Calculated basal-plane Drude plasma energy and product of resistivity and mean free path of elemental crystals

The table lists the basal-plane Drude plasma energy and product of resistivity and mean free path of 8 elemental crystals. All values were calculated with LDA (VWN) in FLEUR MaX-R8.1. All geometries had been optimized with PBEsol before this work.

<table>
<tr><th>crystal</th><th>basal-plane Drude plasma energy (eV)</th><th>resistivity × mean free path (×10⁻¹⁶ Ω m²)</th></tr>
<tr><td>Hf</td><td>4.2</td><td>13.6</td></tr>
<tr><td>Cd</td><td>7.7</td><td>11.8</td></tr>
<tr><td>Ti</td><td>3.9</td><td>11.3</td></tr>
<tr><td>Zn</td><td>8.5</td><td>9.2</td></tr>
<tr><td>Mg</td><td>7.7</td><td>9.0</td></tr>
<tr><td>Ag</td><td>9.1</td><td>8.2</td></tr>
<tr><td>Os</td><td>8.2</td><td>5.4</td></tr>
<tr><td>Ru</td><td>8.6</td><td>4.6</td></tr>
</table>

Hf has the largest product of resistivity and mean free path, 13.6 ×10⁻¹⁶ Ω m². Ru has the smallest product of resistivity and mean free path, 4.6 ×10⁻¹⁶ Ω m². Product of resistivity and mean free path and basal-plane Drude plasma energy mostly run in opposite directions. A larger product of resistivity and mean free path usually comes with a lower basal-plane Drude plasma energy. Hf and Ti go against this trend. The product of resistivity and mean free path of Hf is larger (13.6 ×10⁻¹⁶ Ω m² against 11.3 ×10⁻¹⁶ Ω m²). Yet its basal-plane Drude plasma energy is higher: 4.2 eV against 3.9 eV.